# Outward shift of the neighbours, maximum shift of a host atom and defect formation energy calculated for point defects in crystals that contain germanium

The following table summarizes the outward shift of the neighbours, maximum shift of a host atom and defect formation energy of 9 point defects in crystals that contain germanium, as calculated with the unnamed plane-wave code at the r2SCAN level.

| crystal | crystal structure | defect | mean outward shift of neighbours (Å) | max. shift of a host atom (Å) | defect formation energy (eV) |
|---|---|---|---|---|---|
| WMoSi3Ge | Amm2 | W vacancy, cell of 35 atoms | -0.046 | 0.16 | 3.20 |
| Si3Ge | P3m1 | Si vacancy (site 6 of 12), cell of 47 atoms | -0.088 | 0.34 | 3.79 |
| SiGe | wurtzite | Ge-on-Si antisite, cell of 36 atoms | 0.038 | 0.04 | 0.05 |
| Ti3Co3SiGe2 | P-6 | Co vacancy, cell of 26 atoms | -0.036 | 0.15 | 1.60 |
| CuIrGeS4 | Imma | Ir-on-Ge antisite, cell of 28 atoms | -0.051 | 0.07 | 0.13 |
| LaAl2Ge2 | P-3m1 | Ge-on-Al antisite, −1.5% biaxial strain in the (0001) plane, cell of 45 atoms | 0.033 | 0.08 | 1.06 |
| Si2Ge7Sn | R3m | Ge-on-Si antisite (next to 3 Ge and 1 Sn), cell of 40 atoms | 0.034 | 0.04 | -0.13 |
| Ca2GeO4 | P2_1/c | O vacancy (site 4 of 4), cell of 27 atoms | -0.378 | 0.40 | 3.91 |
| Ge2Sn | P3m1 | Ge-on-Sn antisite (site 2 of 2), cell of 24 atoms | -0.120 | 0.16 | -0.07 |

In most cases, the defect formation energy is higher where the maximum shift of a host atom is larger. A deviation is observed for the Ge-on-Sn antisite in Ge2Sn compared with the Ge-on-Al antisite in LaAl2Ge2. Its maximum shift of a host atom is larger (0.16 Å against 0.08 Å), but its defect formation energy (-0.07 eV) is lower than that of the Ge-on-Al antisite in LaAl2Ge2 (1.06 eV). Of all entries, the O vacancy in Ca2GeO4 shows the highest defect formation energy (3.91 eV) and the Ge-on-Si antisite in Si2Ge7Sn the lowest (-0.13 eV).